# Overview of band gap and effective electron mass in crystals that contain bromine

For this table we calculated the band gap and effective electron mass of 15 crystals that contain bromine, using PBE as implemented in Quantum ESPRESSO 7.5. No calculation was needed for the mean atomic mass, because it is set by the formula of each crystal.

\begin{tabular}{lrrr}
\hline
crystal & band gap (eV) & electron mass (mₑ) & mean atomic mass (u) \\
\hline
TlPbBr3 (Pnma) & 2.718 & 0.41 & 130.3 \\
Cs3TlPb4Br12 (Pm) & 2.820 & 0.64 & 119.5 \\
PbBrCl (Cmmm) & 2.678 & 0.34 & 107.5 \\
Cs4BaBr6 (R-3c) & 4.286 & 0.39 & 104.4 \\
Cs4Br3Cl (Cmmm) & 4.338 & 0.33 & 100.9 \\
Cs2BrCl (C2/m) & 4.436 & 0.40 & 95.3 \\
Cu3I2Br (Cm) & 0.770 & 0.15 & 87.4 \\
CsKBr2 (R-3m) & 4.226 & 0.39 & 83.0 \\
Cs3Rb2KBr3Cl3 (Cmm2) & 4.238 & 0.35 & 79.6 \\
K2In2IBr2Cl (P4mm) & 2.297 & 0.61 & 78.7 \\
Rb4BrClF2 (P4/m) & 3.662 & 0.43 & 61.9 \\
KBr (rock salt) & 4.338 & 0.39 & 59.5 \\
ScAlBr2Cl4 (P-1) & 2.080 & 1.17 & 46.7 \\
Na3BrCl2 (P-6m2) & 3.890 & 0.39 & 36.6 \\
Li8H6BrClO6 (Pm) & 4.635 & 0.58 & 12.4 \\
\hline
\end{tabular}

We see no clear connection between effective electron mass and mean atomic mass across these crystals.